### Films that contain ruthenium: net spin moment per atom and work function

Calculated net spin moment per atom and work function for 8 films that contain ruthenium are given in the table. The calculations used PBEsol as implemented in SIESTA. The geometries used here come from an earlier relaxation with PBE.

```json
[
  {"crystal": "Na2CoRuO4(010)", "crystal structure": "C2/m", "film": "7.6 Å", "net moment per atom (μB)": 0.55, "work function (eV)": 3.183},
  {"crystal": "Fe2Ni2Ru(0001)", "crystal structure": "–", "film": "8 Å, Ru at the surface", "net moment per atom (μB)": 1.80, "work function (eV)": 3.680},
  {"crystal": "Fe2Ru(100)", "crystal structure": "Fmmm", "film": "5.7 Å", "net moment per atom (μB)": 1.79, "work function (eV)": 3.906},
  {"crystal": "CoNiRu(11-20)", "crystal structure": "P3m1", "film": "6.5 Å", "net moment per atom (μB)": 0.80, "work function (eV)": 4.324},
  {"crystal": "CoRu(10-10)", "crystal structure": "P-3m1", "film": "6.9 Å", "net moment per atom (μB)": 0.85, "work function (eV)": 4.649},
  {"crystal": "Fe2NiRu(110)", "crystal structure": "P4/mmm", "film": "6.3 Å", "net moment per atom (μB)": 1.89, "work function (eV)": 4.712},
  {"crystal": "Al2CoPtRu2(110)", "crystal structure": "P4mm", "film": "8.2 Å", "net moment per atom (μB)": 0.36, "work function (eV)": 4.754},
  {"crystal": "FeCoRu(001)", "crystal structure": "–", "film": "12 Å, Ru at the surface", "net moment per atom (μB)": 1.52, "work function (eV)": 5.310}
]
```

- Within this table, knowing the work function of a crystal tells one little about its net spin moment per atom.
- For CoRu(10-10) the work function is 4.649 eV, and for Fe2NiRu(110) it is 4.712 eV, so the two are close. Their net spin moments per atom, however, are 0.85 μB and 1.89 μB.
- Averaged over the 4 crystals that contain iron, the net spin moment per atom is 1.75 μB. For the rest of the table the mean is 0.64 μB.